# Crystals that contain oxygen, computed band gaps

The table lists band gaps for 18 crystals that contain oxygen, calculated with PBEsol in SIESTA 5.4.2. All structures were relaxed with PBE before these calculations. The mean atomic mass column comes from the chemical formula, not from the calculations.

```
crystal     structure  band gap (eV)  mean atomic mass (u)
RuSnPb2O6      P4/mmm            0.0                  73.0
LuTaO4          P-4m2            2.0                  70.0
NbAlPb2O6        Pmm2            1.7                  63.0
ZrHf3O8          Pmm2            4.3                  62.9
La4CoPdO8        C2/m            0.0                  60.6
Ba2RuSnO6      P4/mmm            0.0                  59.0
LiTa2AgO6          R3            2.3                  57.3
Hf2SiSnO8       I-4m2            3.3                  52.6
YSc2BiO6        P-3m1            1.3                  48.4
La2TiVO6       P4/mmm            0.0                  47.3
Zr3GeO8         P-4m2            0.9                  39.5
Ga3O4           Fd-3m            0.0                  39.0
SrCaZrTiO6       P4/n            2.7                  36.3
GeO2            Fd-3m            2.3                  34.9
ZrTi3O8          P2/m            1.9                  30.2
ZnAl2O4        spinel            3.9                  26.2
Li2MgMn3O8       R-3m            0.9                  23.6
TiBO3            R-3c            0.0                  21.3
```

NbAlPb2O6 (63.0 u) and ZrHf3O8 (62.9 u) are close in mean atomic mass, yet their band gap is 1.7 eV and 4.3 eV. No clear link between mean atomic mass and band gap appears in these data.